Calculated elastic constant C44, bulk modulus, Debye temperature and elastic constant C13 of crystals that contain ruthenium

Using UPET, the elastic constant C44, bulk modulus, Debye temperature and elastic constant C13 of 13 crystals that contain ruthenium were calculated with PET-MAD-S 1.6. The results are tabulated below. It is not shown by these calculations whether all of the crystals can be made. Some are known only on paper.

```
crystal           C44 (GPa)  bulk modulus (GPa)  elastic Debye temperature (K)  C13 (GPa)
AlRuWC (P-6m2)        69.74              243.11                          444.5        183
TaNbRuC (P-6m2)       39.77              242.14                          364.7        183
AuRu (WC type)        57.63              209.15                          210.1        175
TiAlIrRu (P4mm)       99.59              198.80                          442.9        100
VRuGe (P-6m2)         19.56              195.63                          319.6         54
TiNbPtRu (P4mm)       72.23              187.87                          296.3        165
TiAlRhRu (P4mm)       84.66              182.97                          484.4         87
TiInRu2 (P4/mmm)      66.50              172.23                          391.2        101
Ru4Si3Ge (R3)         63.64              158.53                          396.1         99
Hf3Ru2 (P6_3/m)       33.18              142.81                          197.3        114
Al6Ru (R-3)           95.94              119.29                          589.3         76
RuSn2 (I4/mcm)        49.98              111.32                          288.1         78
Sc3Ru2 (P6_3/m)       28.44              102.68                          282.1         78
```

- The highest elastic constant C44 in the table is found for TiAlIrRu (99.59 GPa), the lowest for VRuGe (19.56 GPa).
- In general, the elastic constant C44 is higher where the Debye temperature is higher.
- An exception is seen for VRuGe and AuRu: VRuGe has the higher Debye temperature of the two (319.6 K against 210.1 K), yet its elastic constant C44 is lower (19.56 GPa against 57.63 GPa).